**Minimum direct gaps in crystals that contain aluminium**

For 17 crystals that contain aluminium, we calculated the minimum direct gaps with GLLB-SC, using GPAW 26.7.0. The results are collected in the table that follows. The atomic positions and cell shapes come from an earlier relaxation with r2SCAN, a different method from the one used for the values themselves. Unlike the other columns, the mean atomic mass requires no calculation of the crystal. The formula alone fixes it.

| crystal | mean atomic mass (u) | minimum direct gap (eV) |
|---|---|---|
| AlGa3Sb4 (P-43m) | 90.40 | 0.6 |
| GaAlSb2 (P-4m2) | 85.06 | 0.9 |
| AlInAs2 (P3m1) | 72.91 | 1.3 |
| Al2GaSbAs2 (I-4m2) | 65.88 | 1.7 |
| AlInP2 (R3m) | 50.94 | 2.8 |
| YAlInN3 (Imm2) | 45.45 | 2.7 |
| AlGa3P4 (P-43m) | 45.01 | 2.7 |
| HfAlGaMoO8 (Cm) | 41.59 | 3.5 |
| Al3InP4 (Pmm2) | 39.96 | 2.7 |
| Al2GaInN4 (Amm2) | 36.82 | 3.0 |
| BaAlBO3F2 (P-62c) | 32.64 | 10.8 |
| AlP (wurtzite) | 28.98 | 3.9 |
| ScAl2GaO6 (P-3m1) | 26.46 | 5.9 |
| GaAl3N4 (P-43m) | 25.84 | 5.5 |
| MgAl2C2 (P-3m1) | 20.46 | 4.4 |
| AlBN2 (Pmn2_1) | 16.45 | 7.1 |
| AlB2N3 (Cc) | 15.10 | 6.2 |

- Of all the crystals in the table, BaAlBO3F2 has the largest minimum direct gap, at 10.8 eV, and AlGa3Sb4 has the smallest, at 0.6 eV.
- There is a general tendency in the table for a larger minimum direct gap to go along with a lower mean atomic mass.
- One exception is BaAlBO3F2. Its minimum direct gap of 10.8 eV is larger than the 4.4 eV of MgAl2C2, but its mean atomic mass, at 32.64 u, is higher than that of MgAl2C2, at 20.46 u.